Computed effective electron mass, effective hole mass and minimum direct gap across crystals that contain gallium

For 6 crystals that contain gallium, the effective electron mass, effective hole mass and minimum direct gap were calculated with TASK, using VASP, and the results are collected in the table. Structural relaxation was not part of these runs. It had been done before, with HSE06.

| crystal | structure | electron mass (mₑ) | hole mass (mₑ) | minimum direct gap (eV) |
|---|---|---|---|---|
| Ga2BAs2P | Imm2 | 0.29 | 0.2 | 1.2 |
| GaAs | wurtzite | 0.08 | 0.2 | 1.5 |
| GaCuS2 | R-3m | 0.32 | 0.7 | 2.0 |
| SrAlGaSe4 | P4/nbm | 0.33 | 0.8 | 3.2 |
| GaBN2 | R3m | 0.41 | 0.6 | 4.4 |
| GaAsO3 | R3m | 0.38 | 1.7 | 5.1 |

Of all crystals in the table, GaAsO3 has the largest minimum direct gap, at 5.1 eV, and Ga2BAs2P the smallest, at 1.2 eV. The effective electron mass and the minimum direct gap move mostly in the same direction: a larger effective electron mass usually goes with a larger minimum direct gap. The tendency does not hold for Ga2BAs2P compared with GaAs. With 0.29 mₑ its effective electron mass is larger than the 0.08 mₑ of GaAs, while its minimum direct gap of 1.2 eV is smaller than 1.5 eV.